# Gap between filled and empty levels, maximum atomic spin moment and defect formation energy of point defects in crystals that contain cadmium

The gap between filled and empty levels, maximum atomic spin moment and defect formation energy were calculated for 6 point defects in crystals that contain cadmium. The method is PBEsol. The program is VASP.

| crystal | crystal structure | defect | gap between filled and empty levels (eV) | max. spin moment of an atom (μB) | defect formation energy (eV) |
|---|---|---|---|---|---|
| MnCdTe2 | Cm | Te interstitial, cell of 33 atoms | 0.27 | 4.1 | 1.111 |
| MnCdS2 | R3m | Cd vacancy, cell of 27 atoms | 0.00 | 4.2 | 2.002 |
| CdBiClO2 | – | Bi vacancy, sheet, cell of 19 atoms | 0.04 | 0.2 | 6.459 |
| Ga2CdSnO6 | P-3m1 | Ga vacancy, cell of 29 atoms | 0.00 | 0.7 | 7.143 |
| Sr5CdO6 | Pmmm | Sr vacancy (site 3 of 3), cell of 23 atoms | 0.00 | 0.2 | 7.828 |
| MgZnCdO3 | Cmc2_1 | Mg vacancy, cell of 23 atoms | 0.00 | 0.4 | 8.278 |

The largest value of the defect formation energy is 8.278 eV, for the Mg vacancy in MgZnCdO3. The smallest is 1.111 eV, for the Te interstitial in MnCdTe2. Crystals with a higher defect formation energy mostly have a smaller gap between filled and empty levels. One exception is the Bi vacancy in CdBiClO2. It has a higher defect formation energy than the Cd vacancy in MnCdS2 (6.459 eV against 2.002 eV), but a larger gap between filled and empty levels (0.04 eV against 0.00 eV).

All defects are neutral. Atoms are exchanged with the pure elements.